Collected below are the minimum direct gap, density and volume per atom of 11 crystals of space group P-4m2, obtained from vdW-DF-cx calculations carried out with SIESTA.

```
crystal  minimum direct gap (eV)  density (g/cm³)  volume per atom (Å³)
ZrHfO4                     4.245             8.29                11.135
ZrTiO4                     2.420             5.34                10.517
AgGaS2                     0.667             4.66                21.539
ZrGeO4                     0.801             5.87                10.744
GaIn5P6                    0.607             4.55                25.258
Zr3HfO8                    4.006             7.19                11.167
Zn2SeS                     1.737             4.77                21.035
Al2SbAs                    0.758             3.93                26.489
Si7Ge                      0.671             2.67                20.953
SiSnC2                     2.026             5.36                13.226
ZrSnO4                     1.629             6.54                11.595
```

Where the density is higher, the minimum direct gap is usually larger too. The tendency is not without exceptions. Thus ZrSnO4 has a higher density than ZrTiO4 (6.54 g/cm³ against 5.34 g/cm³), yet its minimum direct gap is smaller: 1.629 eV compared with 2.420 eV.

In the case of AgGaS2 and Al2SbAs, the trend fails as well. With 4.66 g/cm³, the density of AgGaS2 is higher than that of Al2SbAs (3.93 g/cm³), whereas the minimum direct gap of AgGaS2, at 0.667 eV, is smaller than the 0.758 eV of Al2SbAs. Averaged over the 5 crystals that contain oxygen, the density is 6.65 g/cm³, whereas the others average 4.32 g/cm³.